For 6 crystals of space group I4mm that contain gold, the lattice parameter a, formation energy and minimum optical phonon frequency were calculated with MACE-MPA-0, using MACE, and are listed below. The column of mean atomic mass is derived from the formula alone.

```
crystal     mean atomic mass (u)  a (Å)  formation energy (eV/atom)  min. optical phonon at Γ (cm⁻¹)
InCu2Au2Bi                   141   4.17                       -0.05                            15.07
InCu2Au2Sb                   126   4.14                       -0.06                            33.93
InCu2AgAu2                   124   3.97                       -0.02                            43.52
In2Ni3Au                     100   3.94                       -0.04                            47.83
LaAl3Au                       83   4.40                       -0.66                            70.36
KNa2AuO2                      52   4.47                       -1.15                            93.44
```

KNa2AuO2 shows the largest lattice parameter a in the table, 4.47 Å. The smallest lattice parameter a, 3.94 Å, belongs to In2Ni3Au. Ordering the crystals by formation energy shows that the lattice parameter a is generally smaller where the formation energy is higher. The tendency does not hold for InCu2Au2Bi compared with InCu2Au2Sb. Although the formation energy of InCu2Au2Bi is higher, at -0.05 eV/atom against -0.06 eV/atom, its lattice parameter a of 4.17 Å is larger than the 4.14 Å of InCu2Au2Sb.